Using UPET 0.3.1 with PET-OMat-S, we computed the mean nearest-neighbour distance and density of 18 crystals that contain iron. The table summarizes the results. The mean atomic mass column is taken from the formulas rather than computed.

```
crystal             mean atomic mass (u)  mean nearest-neighbour distance (Å)  density (g/cm³)
Na2FeCoF6 (C2/m)                   27.47                                 2.13              3.7
FeNi2TeO6 (R3)                     39.68                                 2.00              6.0
Fe2Si (P6_3/mmc)                   46.59                                 2.35              6.9
BaYFeCuO5 (P4mm)                   47.29                                 2.09              5.8
FeCoSi (P-3m1)                     47.62                                 2.39              7.3
LaFeO3 (Pnma)                      48.55                                 2.12              6.4
AlFe3 (Cu3Au type)                 48.63                                 2.58              6.6
Fe3Si (Cu3Au type)                 48.91                                 2.53              7.1
Mn2FeCo (Heusler)                  56.16                                 2.44              8.3
Fe3RuN (C2)                        56.52                                 1.92              8.2
Mn2Fe3Ni3 (Pmm2)                   56.69                                 2.48              8.5
Fe2Ni (Immm)                       56.79                                 2.50              8.2
FeNi (Cm)                          57.27                                 2.49              8.5
Mn2FeNi5 (Pmmm)                    57.40                                 2.50              8.4
AlFe2Mo (I4/mmm)                   58.66                                 2.53              7.8
FeSnAs (Pmn2_1)                    83.16                                 2.42              7.5
FeCo2Pt (Pmm2)                     92.20                                 2.54             12.3
Fe2Pt2SnSb (R3m)                  123.72                                 2.66             10.5
```

Broadly, a higher mean atomic mass goes with a larger mean nearest-neighbour distance in this set. Despite a mean atomic mass of 83.16 u, higher than the 48.63 u of AlFe3, FeSnAs has a mean nearest-neighbour distance of 2.42 Å, which is smaller than the 2.58 Å of AlFe3.

Fe3RuN is another exception: its mean atomic mass of 56.52 u is higher than the 46.59 u of Fe2Si, yet its mean nearest-neighbour distance of 1.92 Å is smaller than the 2.35 Å of Fe2Si. With almost equal mean atomic masses, 48.55 u for LaFeO3 and 48.63 u for AlFe3, the two still differ clearly in mean nearest-neighbour distance: 2.12 Å against 2.58 Å. The largest mean nearest-neighbour distance in the table belongs to Fe2Pt2SnSb (2.66 Å), the smallest to Fe3RuN (1.92 Å).

Some of these crystals exist only on paper, and calculations like these cannot tell which ones can be made.